The table lists the formation energy and Poisson's ratio of 7 crystals of space group C2/m that contain oxygen. All values were calculated with MACE-MPA-0+D3(BJ) in MACE.

| crystal | formation energy (eV/atom) | Poisson's ratio |
|---|---|---|
| Ba2TaBiO6 | −2.775 | 0.359 |
| YAl2Cu3O6 | −2.254 | 0.318 |
| Ce3SnO8 | −3.149 | 0.351 |
| Sr2TaBiO6 | −2.780 | 0.339 |
| Zn2AlGa2InO8 | −2.104 | 0.311 |
| Cd2P2O7 | −2.115 | 0.332 |
| Ca2TaBiO6 | −2.769 | 0.337 |

Crystals with a higher Poisson's ratio mostly have a lower formation energy. Not every pair follows the trend. Take Ba2TaBiO6 and Ce3SnO8, with a Poisson's ratio of 0.359 and 0.351. The formation energy values are −2.775 eV/atom and −3.149 eV/atom. So the formation energy of Ba2TaBiO6 is higher, against the trend. Split the table in two. The 3 crystals that contain tantalum have a mean Poisson's ratio of 0.345. The rest have 0.328.

The calculations say nothing about whether each crystal can actually be made. Some of them exist only on paper.